Results for crystals of three elements: density, volume per atom and maximum atomic spin moment

We calculated the density, volume per atom and maximum atomic spin moment of 6 crystals of three elements with revPBE, using SIESTA. The results are collected in the table. One column, the mean atomic mass, comes from the formula rather than from the calculations.

```
crystal,structure,mean atomic mass (u),density (g/cm³),volume per atom (Å³),max. spin moment of an atom (μB)
CrSeO4,C2/c,32.49,3.31,16.3,3.6
FeCoF4,Cmmm,31.80,4.16,12.7,3.8
Sr2VO4,I4/mmm,41.45,5.02,13.7,0.8
NbVO4,Cmmm,34.64,5.07,11.3,1.7
BiFeO3,cubic perovskite,62.56,8.67,12.0,3.1
HfCo3P2,P6/mmm,69.54,9.15,12.6,0.3
```

The highest density in the table belongs to HfCo3P2, at 9.15 g/cm³. The lowest belongs to CrSeO4, at 3.31 g/cm³. If one sorts the crystals by mean atomic mass, the density mostly increases along with it: a higher mean atomic mass tends to come with a higher density. The tendency does not hold for CrSeO4 and FeCoF4. With 32.49 u against 31.80 u, CrSeO4 has the higher mean atomic mass, but with 3.31 g/cm³ against 4.16 g/cm³, its density is lower. CrSeO4 is less dense than FeCoF4 even though its atoms are heavier. The reason is that they take up more room, with a volume per atom of 16.3 Å³ against 12.7 Å³, and density is the mean atomic mass divided by the volume per atom.